The table below lists the lattice parameter c, volume per atom and degree of spin polarisation near the Fermi level of 6 crystals of the NiAs type, as I calculated them with PBEsol in VASP 6.6.1.

```json
[
  {"crystal": "MnP", "c (Å)": 5.436, "volume per atom (Å³)": 11.91, "degree of spin polarisation (%)": 11.0},
  {"crystal": "AlCo", "c (Å)": 7.652, "volume per atom (Å³)": 11.91, "degree of spin polarisation (%)": 22.8},
  {"crystal": "CoRu", "c (Å)": 8.170, "volume per atom (Å³)": 11.96, "degree of spin polarisation (%)": 14.6},
  {"crystal": "CoPt", "c (Å)": 8.434, "volume per atom (Å³)": 13.07, "degree of spin polarisation (%)": 64.8},
  {"crystal": "CoAg", "c (Å)": 8.918, "volume per atom (Å³)": 13.76, "degree of spin polarisation (%)": 73.9},
  {"crystal": "SmY", "c (Å)": 11.617, "volume per atom (Å³)": 31.98, "degree of spin polarisation (%)": 65.3}
]
```

Crystals with a larger lattice parameter c mostly have a larger volume per atom as well.